The data set covers 11 films with (110) faces that contain nitrogen. For each of them the table gives the ionisation energy, band gap and electron affinity, calculated with HSE06@PBE in GPAW 26.7.0. The geometries were relaxed with PBEsol in a separate step before I ran these calculations.

```json
[
  {"crystal": "Ge2N2O(110)", "crystal structure": "Cmc2_1", "film": "14.8 Å", "ionisation energy (eV)": 7.54, "band gap (eV)": 3.42, "electron affinity (eV)": 4.12},
  {"crystal": "BN(110)", "crystal structure": "zinc blende", "film": "7.7 Å", "ionisation energy (eV)": 7.52, "band gap (eV)": 3.91, "electron affinity (eV)": 3.61},
  {"crystal": "Al5B2N7(110)", "crystal structure": "–", "film": "11 Å, B at the surface", "ionisation energy (eV)": 7.35, "band gap (eV)": 2.55, "electron affinity (eV)": 4.80},
  {"crystal": "Al5Ga2N7(110)", "crystal structure": "–", "film": "11 Å, Ga at the surface", "ionisation energy (eV)": 6.88, "band gap (eV)": 3.74, "electron affinity (eV)": 3.14},
  {"crystal": "AlN(110)", "crystal structure": "–", "film": "11 Å, Al at the surface", "ionisation energy (eV)": 6.53, "band gap (eV)": 3.86, "electron affinity (eV)": 2.66},
  {"crystal": "GaIn2N3(110)", "crystal structure": "–", "film": "11 Å, Ga at the surface", "ionisation energy (eV)": 6.28, "band gap (eV)": 0.93, "electron affinity (eV)": 5.35},
  {"crystal": "InAlN2(110)", "crystal structure": "I-42d", "film": "10.0 Å", "ionisation energy (eV)": 6.15, "band gap (eV)": 2.09, "electron affinity (eV)": 4.06},
  {"crystal": "Mg2Si3GeN6(110)", "crystal structure": "–", "film": "10 Å, Ge at the surface", "ionisation energy (eV)": 6.04, "band gap (eV)": 3.17, "electron affinity (eV)": 2.87},
  {"crystal": "LiZnN(110)", "crystal structure": "half-Heusler", "film": "6.9 Å", "ionisation energy (eV)": 3.82, "band gap (eV)": 1.54, "electron affinity (eV)": 2.29},
  {"crystal": "Ca3BN3(110)", "crystal structure": "P4/mmm", "film": "5.0 Å", "ionisation energy (eV)": 3.60, "band gap (eV)": 1.84, "electron affinity (eV)": 1.76},
  {"crystal": "YN(110)", "crystal structure": "rock salt", "film": "6.9 Å", "ionisation energy (eV)": 3.52, "band gap (eV)": 1.89, "electron affinity (eV)": 1.63}
]
```

Of all the crystals here, BN(110) has the largest band gap (3.91 eV) and GaIn2N3(110) the smallest band gap (0.93 eV). As a rule, the band gap is larger where the ionisation energy is higher, though not in every case. Compare GaIn2N3(110) with YN(110). With 6.28 eV against 3.52 eV, GaIn2N3(110) has a higher ionisation energy, yet its band gap of 0.93 eV is smaller than the 1.89 eV of YN(110).